Computed Drude plasma energy, density of states near the Fermi level and bulk modulus for crystals with the rock-salt structure

We consider 7 crystals with the rock-salt structure. Their Drude plasma energy, density of states near the Fermi level and bulk modulus were calculated at the AM05 level with VASP 6.6.1 and are listed in the table.

```
crystal  Drude plasma energy (eV)  DOS within 0.2 eV of the Fermi level (states/eV per atom)  bulk modulus (GPa)
YAs                         2.560                                                       0.12                81.2
TiC                         3.573                                                       0.15               270.4
ZrC                         3.183                                                       0.15               236.5
TaC                         8.317                                                       0.31               349.6
SnAs                        8.917                                                       0.31                72.2
NbC                         7.483                                                       0.37               322.8
TiN                         7.912                                                       0.40               303.2
```

The density of states near the Fermi level ranges from 0.12 states/eV per atom for YAs to 0.40 states/eV per atom for TiN. Crystals with a higher density of states near the Fermi level tend to have a higher Drude plasma energy as well, although the trend is not strict. TiN runs against this trend. Its density of states near the Fermi level is higher than that of SnAs (0.40 states/eV per atom against 0.31 states/eV per atom), yet its Drude plasma energy is lower (7.912 eV against 8.917 eV).